For 10 crystals that contain gallium we calculated the densities of states near the Fermi level with r2SCAN+D3(BJ) in VASP, and the results are in the table below. We relaxed the structures with PBEsol first and then ran the calculations on them. The mean atomic mass column is taken from the formula rather than from the calculations.

```
crystal,mean atomic mass (u),DOS within 0.2 eV of the Fermi level (states/eV per atom)
AlGaCu6 (Pmm2),60,0.30
Ga3SbN4 (P-43m),48,0.22
GaInSbN (R3m),80,0.20
Ga4Sb3N (P-4m2),82,0.19
GaSbAsP (R3m),74,0.18
GaAgSO (Pmm2),56,0.08
Ga2CdSiO6 (P-6m2),38,0.05
AlGaPN (Pm),35,0.05
GaBSb2 (R3m),81,0.04
Ga2SbP (R3m),73,0.02
```

Sorting by density of states near the Fermi level does not bring the mean atomic mass into any recognisable order. The density of states near the Fermi level ranges from 0.02 states/eV per atom for Ga2SbP up to 0.30 states/eV per atom for AlGaCu6.